The table lists 18 crystals of space group Cmcm together with their longitudinal speed of sound, mean nearest-neighbour distance, maximum zone-centre phonon frequency without LO shift and Debye temperature. All values were calculated with PET-OMat-S in UPET.

\begin{tabular}{lrrrr}
\hline
crystal & longitudinal speed of sound (km/s) & mean nearest-neighbour distance (Å) & max. phonon at Γ, no LO shift (cm⁻¹) & elastic Debye temperature (K) \\
\hline
K4Bi3 & 2.3 & 3.43 & 123 & 124.10 \\
K4Sb3 & 2.9 & 3.31 & 163 & 164.69 \\
LaGa2Co & 3.8 & 2.62 & 218 & 205.88 \\
ScZnCu & 4.9 & 2.63 & 224 & 332.32 \\
K4As3 & 3.4 & 3.03 & 237 & 200.92 \\
Na2PdAs2 & 3.0 & 2.73 & 276 & 178.42 \\
Fe2Ni & 5.2 & 2.48 & 294 & 373.73 \\
CoRu & 6.0 & 2.42 & 329 & 484.10 \\
ThAl4Co & 5.5 & 2.58 & 408 & 400.11 \\
LaSi6 & 5.9 & 2.50 & 419 & 403.67 \\
Zr3VN & 5.4 & 2.38 & 497 & 360.31 \\
ScZr3N & 5.4 & 2.40 & 542 & 373.76 \\
MgCdCuO3 & 5.3 & 2.03 & 591 & 364.94 \\
Ta3GeN & 4.8 & 2.27 & 648 & 321.08 \\
NaMgVO4 & 6.7 & 1.85 & 899 & 524.84 \\
ScRe2SiC & 5.3 & 2.18 & 929 & 326.90 \\
CoHSe2 & 4.5 & 2.07 & 990 & 270.67 \\
NiHS2 & 5.5 & 1.94 & 1067 & 366.67 \\
\hline
\end{tabular}

The Debye temperature ranges from 124.10 K for K4Bi3 to 524.84 K for NaMgVO4. So NaMgVO4 has the highest value, and K4Bi3 has the lowest. Next we compare the Debye temperature with the longitudinal speed of sound. Crystals with a higher Debye temperature mostly have a higher longitudinal speed of sound as well. Fe2Ni and Zr3VN run against this tendency. Although Fe2Ni has the higher Debye temperature (373.73 K, compared with 360.31 K for Zr3VN), its longitudinal speed of sound of 5.2 km/s is lower than the 5.4 km/s of Zr3VN. Likewise, ScZr3N does not follow the tendency when set beside NiHS2. Its Debye temperature of 373.76 K is higher than the 366.67 K of NiHS2. Its longitudinal speed of sound of 5.4 km/s is nevertheless lower than the 5.5 km/s of NiHS2. Consider only the 3 crystals that contain potassium. Their mean Debye temperature comes to 163.24 K. The remaining crystals give a mean of 352.49 K. Take K4As3 200.92 K, K4Sb3 164.69 K, K4Bi3 124.10 K. From one member to the next, a single element is replaced by the one below it in its group. Each step decreases the Debye temperature.

Not every crystal in this list may be possible to make. Calculations of this kind do not answer that question. Some exist only on paper.